# Calculated effective hole mass and minimum direct gap of crystals of four elements

Calculations with PW91, carried out in SIESTA 5.4.2, yielded the effective hole mass and minimum direct gap of the 13 crystals of four elements shown in the table. The crystal structures had previously been relaxed with PBE. The mean atomic mass is not a result of the calculations but follows from the chemical formula.

```
crystal,hole mass (mₑ),mean atomic mass (u),minimum direct gap (eV)
AlInCdO4 (R3m),2.984,45.5,1.0
Ba6SiGeI4 (Fdd2),2.511,119.4,0.6
Na2TaNbO6 (C2/c),2.362,41.6,3.8
CaPtB2O6 (R-3),2.323,35.3,2.3
Zr4BiSb3O14 (R-3m),2.112,52.9,2.1
TiFe2PbO6 (R3),1.946,46.3,0.9
TaNbH2O6 (C2/c),1.855,37.2,3.7
ZrFe2PbO6 (R3),1.637,50.6,1.0
NaScZr2O6 (I-42m),1.287,34.6,3.1
Sr2TiSnO6 (P4/m),1.148,43.8,2.8
NaScSn2O6 (I-42m),1.008,40.1,1.3
Y3Sc2InN6 (P3m1),0.437,46.3,1.0
Zn2Cd2HgS5 (Cm),0.289,71.6,1.0
```

The minimum direct gap and the effective hole mass vary largely independently of each other in the table.

Calculations of this kind do not show whether all of these crystals can be made, and some of them exist only on paper.